Results for crystals that contain bromine: elastic constant C11, shear modulus and mean nearest-neighbour distance

The table lists the elastic constant C11, shear modulus and mean nearest-neighbour distance of 17 crystals that contain bromine, calculated with PET-MAD-S 1.6 in UPET. The calculations gave no information on whether each crystal can actually be made. Some of them exist only on paper.

| crystal | C11 (GPa) | shear modulus (GPa) | mean nearest-neighbour distance (Å) |
|---|---|---|---|
| Sc2PBrCl2 (P4/mmm) | 147.32 | 40 | 2.5579 |
| Sc2PBr3 (P4/mmm) | 137.86 | 39 | 2.6616 |
| BaSrBrN (R3m) | 75.33 | 24 | 2.8400 |
| La2BrNF2 (P-6m2) | 160.27 | 23 | 2.5386 |
| La2I3Br3 (P-6) | 37.72 | 14 | 3.2105 |
| Cs2CaZnBr6 (Fm-3m) | 42.06 | 13 | 2.8989 |
| K2IBr (P4/mmm) | 49.41 | 13 | 3.5689 |
| CuBr (zinc blende) | 60.23 | 11 | 2.4455 |
| NaAgIBr (R3m) | 40.41 | 9 | 2.9692 |
| LiCuIBr (R3m) | 46.01 | 9 | 2.5361 |
| Tl2BrCl (P4/mmm) | 41.33 | 9 | 3.3766 |
| K2Na2PBr (P4mm) | 39.91 | 9 | 2.9918 |
| CsPbBr3 (cubic perovskite) | 44.29 | 8 | 3.2145 |
| TlBr (rock salt) | 42.36 | 5 | 3.3384 |
| Rb4PBr (P-6m2) | 24.95 | 5 | 3.3834 |
| LiPbBr3 (cubic perovskite) | 45.06 | 5 | 3.1912 |
| Cs2Rb2PBr (R-3m) | 16.98 | 4 | 3.4825 |

A higher elastic constant C11 tended to go with a higher shear modulus. An exception appeared between LiPbBr3 and La2I3Br3. The elastic constant C11 was 45.06 GPa for LiPbBr3 and 37.72 GPa for La2I3Br3, but the shear modulus was 5 GPa and 14 GPa, so the shear modulus of LiPbBr3 was lower. La2BrNF2 had the highest elastic constant C11, at 160.27 GPa, and Cs2Rb2PBr the lowest, at 16.98 GPa.